## Point defects in crystals that contain silicon compared by maximum atomic spin moment and maximum gap near the Fermi level

Calculations with HSE06@PBE in GPAW 26.7.0 supplied the maximum atomic spin moment and maximum gap near the Fermi level shown for the 7 point defects in crystals that contain silicon in this table. The geometries are taken from an earlier relaxation carried out with r2SCAN.

```
crystal    crystal structure                                     defect  max. spin moment of an atom (μB)  max. gap near the Fermi level (eV)
SiC                       Cm                 Sb-doped, cell of 32 atoms                             0.097                               1.280
Al2SiGeO7                 Cm                 Sb-doped, cell of 44 atoms                             0.190                               2.338
Si2GeSnO8                 P1                 Al-doped, cell of 24 atoms                             0.196                               3.976
Si3Ge3N8                 P-6         N-on-Ge antisite, cell of 28 atoms                             0.211                               1.476
K3SiF7                P4/mbm  F vacancy (3-fold site), cell of 43 atoms                             0.234                               4.600
SiO2                      C2           H interstitial, cell of 25 atoms                             0.264                               6.706
Si2N2O                Cmc2_1               Si vacancy, cell of 29 atoms                             0.387                               4.139
```

The maximum atomic spin moment ranges from 0.097 μB for Sb-doped SiC to 0.387 μB for the Si vacancy in Si2N2O. Sorting the table by maximum gap near the Fermi level shows the maximum atomic spin moment changing in the same direction in most cases, if not in all. Compare Sb-doped Al2SiGeO7 with the N-on-Ge antisite in Si3Ge3N8. The former has the larger maximum gap near the Fermi level, 2.338 eV against 1.476 eV, but its maximum atomic spin moment is smaller, 0.190 μB against 0.211 μB. A mean maximum atomic spin moment of 0.259 μB is found for the 4 crystals that contain oxygen, compared with 0.181 μB for all other entries.